This table covers 8 single layers that contain sulfur. Its columns hold the net spin moment per atom and mean nearest-neighbour distance, which we obtain from PBEsol calculations in Quantum ESPRESSO.

```
crystal    net moment per atom (μB)  mean nearest-neighbour distance (Å)
FeRuCS                        0.178                               2.0497
MnFeP2S6                      0.825                               2.1329
MnPSeS2                       0.923                               2.1709
Mn2P2Se5S                     0.906                               2.2438
VS2                           0.282                               2.3344
Cr3S4                         1.335                               2.3531
CrSBr                         1.000                               2.4003
ReSeS                         0.000                               2.4299
```

Here the net spin moment per atom gives no clear guide to the mean nearest-neighbour distance. Of all entries, Cr3S4 shows the largest net spin moment per atom (1.335 μB), while ReSeS shows the smallest net spin moment per atom (0.000 μB).